Crystals that contain tungsten: calculated volumes per atom

For 11 crystals that contain tungsten we calculated the volumes per atom with optB86b-vdW, using VASP, and the results are collected in the table below. Unlike the other columns, the mean atomic mass comes straight from the chemical formula and was not calculated.

```
crystal            volume per atom (Å³)  mean atomic mass (u)
W2SiGeO8 (Cmm2)                  10.015                    50
WC (WC type)                     10.474                    98
Ga3In3WO12 (R3)                  11.506                    49
AlCoCuW (P4mm)                   12.746                    83
Zr3Al2W3C4 (P3m1)                13.682                    77
WGe2 (I4/mmm)                    15.197                   110
ReW (CsCl type)                  15.429                   185
WAsBr (P3m1)                     20.106                   113
WTeS (R3m)                       21.225                   114
ReWMo2P4I4 (Pm)                  21.993                    99
WTeSe (P6_3mc)                   22.874                   130
```

On the whole, crystals with a larger volume per atom also tend to have a higher mean atomic mass, although the trend is not without exceptions. ReWMo2P4I4 and ReW go against this tendency: with a volume per atom of 21.993 Å³, ReWMo2P4I4 exceeds ReW (15.429 Å³) in this respect, yet its mean atomic mass, 99 u, is lower than that of ReW, 185 u.